Comparing crystals that contain silicon by net spin moment per atom, degree of spin polarisation near the Fermi level and Fermi velocity

This step of the workflow collects the net spin moment per atom, degree of spin polarisation near the Fermi level and Fermi velocity of 13 crystals that contain silicon, each calculated with r2SCAN using GPAW. The crystal structures used here were relaxed beforehand with PBEsol.

```
crystal	net moment per atom (μB)	degree of spin polarisation (%)	mean Fermi velocity (×10⁵ m/s)
VNiSi (half-Heusler)	0.33	95.0	1.5
NiMoSi (half-Heusler)	0.62	33.7	1.8
CoMoSi (half-Heusler)	0.30	84.8	2.0
HfCoSi (half-Heusler)	0.32	68.8	2.3
CoNiSi (half-Heusler)	0.64	64.9	2.5
Ru3Si (Fm-3m)	0.72	28.0	2.8
Mn3Si (Fm-3m)	0.75	87.8	3.0
Fe2ReSi (Heusler)	0.71	64.7	3.2
Fe3Si (Cu3Au type)	1.78	2.1	3.9
FeSi (P6_3/mmc)	0.94	51.4	3.9
CoRuSi (half-Heusler)	0.77	6.1	4.7
MnNi2Si (Heusler)	1.05	25.8	5.1
MnCo2Si (Heusler)	1.25	99.7	5.8
```

Across most of the table, the crystals with a larger net spin moment per atom are also the ones with a higher Fermi velocity. This does not hold for VNiSi and CoMoSi. Although VNiSi has the larger net spin moment per atom of the two (0.33 μB against 0.30 μB), its Fermi velocity is lower, at 1.5 ×10⁵ m/s against 2.0 ×10⁵ m/s. Taken together, the 3 crystals in the table that contain manganese have a mean Fermi velocity of 4.6 ×10⁵ m/s. For the other crystals, the mean is 2.9 ×10⁵ m/s. At 5.8 ×10⁵ m/s, the Fermi velocity of MnCo2Si is the highest in this set, while VNiSi has the lowest Fermi velocity, 1.5 ×10⁵ m/s.